**The band gap, density and volume per atom of crystals that contain selenium**

For 20 crystals that contain selenium, the table gives the band gap, density and volume per atom. The values come from calculations with r2SCAN+D3(BJ)-ATM, carried out in the unnamed plane-wave code. The formula alone fixes the mean atomic mass listed in the table.

\begin{tabular}{lrrrr}
\hline
crystal & band gap (eV) & density (g/cm³) & mean atomic mass (u) & volume per atom (Å³) \\
\hline
SeO3 (R-3c) & 1.259 & 5.579 & 31.7 & 9.4 \\
Ti2SeS (P-6m2) & 0.000 & 5.457 & 51.7 & 15.7 \\
Li2In2SeS3 (C2) & 2.534 & 3.737 & 52.3 & 23.3 \\
Mg3ZnCd2Se3S3 (P31m) & 2.215 & 3.952 & 58.0 & 24.4 \\
BaLi2GeSe4 (I-42m) & 1.741 & 4.411 & 67.5 & 25.4 \\
VWSeS3 (P3m1) & 0.000 & 6.131 & 68.3 & 18.5 \\
MoSeS (P-6m2) & 0.653 & 5.907 & 69.0 & 19.4 \\
MgCdSe2 (P-4m2) & 2.090 & 4.502 & 73.7 & 27.2 \\
Ga3InTeSeS2 (P3m1) & 1.020 & 4.789 & 74.3 & 25.8 \\
SnSeS (P2/m) & 1.107 & 5.097 & 76.6 & 25.0 \\
RuSe2 (CdI2 type) & 0.000 & 7.377 & 86.3 & 19.4 \\
RuSe2 (Pa-3) & 0.495 & 8.161 & 86.3 & 17.6 \\
La4Se3N2 (Pnnm) & 1.346 & 5.874 & 91.2 & 25.8 \\
Cs2SeBr6 (Fm-3m) & 2.035 & 4.389 & 91.6 & 34.6 \\
HfSeS (P3m1) & 1.052 & 6.679 & 96.5 & 24.0 \\
WSeS (C2/m) & 1.168 & 8.327 & 98.3 & 19.6 \\
MoTeSe (Pnma) & 1.015 & 7.087 & 100.8 & 23.6 \\
ZrHf2Se6 (R-3) & 0.767 & 6.658 & 102.4 & 25.6 \\
Hf3SnSe8 (P-3m1) & 0.000 & 6.869 & 107.2 & 25.9 \\
HfTaSe4 (P2/m) & 0.000 & 7.897 & 112.6 & 23.7 \\
\hline
\end{tabular}

As a rule, a larger band gap goes with a lower density, though the rule need not hold for every pair. The tendency does not hold for WSeS and Ti2SeS. Although the band gap is larger for WSeS, at 1.168 eV compared with 0.000 eV, its density of 8.327 g/cm³ is higher than the 5.457 g/cm³ of Ti2SeS.